# Calculated mean nearest-neighbour distance, formation energy and density of states near the Fermi level for crystals that contain vanadium

The table lists mean nearest-neighbour distance, formation energy and density of states near the Fermi level for 9 crystals that contain vanadium, all calculated with r2SCAN in VASP.

| crystal | structure | mean nearest-neighbour distance (Å) | formation energy (eV/atom) | DOS within 0.2 eV of the Fermi level (states/eV per atom) |
|---|---|---|---|---|
| SrCaZrVO6 | F-43m | 2.104 | -3.2664 | 0.322 |
| KBaV2O6 | Fm-3m | 2.090 | -2.7052 | 0.227 |
| Zr3V2N5 | Immm | 2.211 | -1.6723 | 0.379 |
| V2AlN | P6_3/mmc | 2.175 | -0.9044 | 0.636 |
| TaVWP3 | Cm | 2.426 | -0.7631 | 0.416 |
| VMo3N4 | P2/m | 2.122 | -0.7015 | 0.512 |
| NbVPC | R3m | 2.223 | -0.6264 | 0.569 |
| Hf2VNiSi4 | Pm | 2.432 | -0.4305 | 0.520 |
| Ti2VMoSi4 | Pmm2 | 2.568 | -0.3538 | 0.539 |

Where the density of states near the Fermi level was higher, the formation energy was mostly higher too. Against this tendency, V2AlN had a higher density of states near the Fermi level than Hf2VNiSi4 (0.636 states/eV per atom and 0.520 states/eV per atom) but a lower formation energy (-0.9044 eV/atom and -0.4305 eV/atom). In density of states near the Fermi level, the table spanned 0.227 states/eV per atom (KBaV2O6) to 0.636 states/eV per atom (V2AlN).